The following data cover 10 indium-doped crystals. For each, the table gives the distance to the site's neighbours and maximum atomic spin moment, calculated with PBEsol in VASP 6.6.1.

```
crystal    crystal structure                      defect  mean distance to neighbours (Å)  max. spin moment of an atom (μB)
GeSnS4                   I-4  In-doped, cell of 30 atoms                             2.46                               0.1
ZrO2                  Pca2_1  In-doped, cell of 24 atoms                             2.23                               0.1
ZnN2O6                  Pa-3  In-doped, cell of 36 atoms                             2.19                               0.1
ZnSnO3                  C2/m  In-doped, cell of 30 atoms                             2.17                               0.1
Mg2TiGeO6                 R3  In-doped, cell of 40 atoms                             2.14                               0.1
Si3Ge3N8                R-3m  In-doped, cell of 28 atoms                             2.12                               0.1
Mg2SiGeN4                 Pc  In-doped, cell of 32 atoms                             2.10                               0.1
MgSe2O5                 Pbcn  In-doped, cell of 32 atoms                             2.05                               0.2
Li2SiO3               Cmc2_1  In-doped, cell of 36 atoms                             2.04                               0.2
GeO2                  P3_121  In-doped, cell of 27 atoms                             2.04                               0.2
```

Broadly, the maximum atomic spin moment moves against the distance to the site's neighbours: a larger distance to the site's neighbours mostly goes with a smaller maximum atomic spin moment.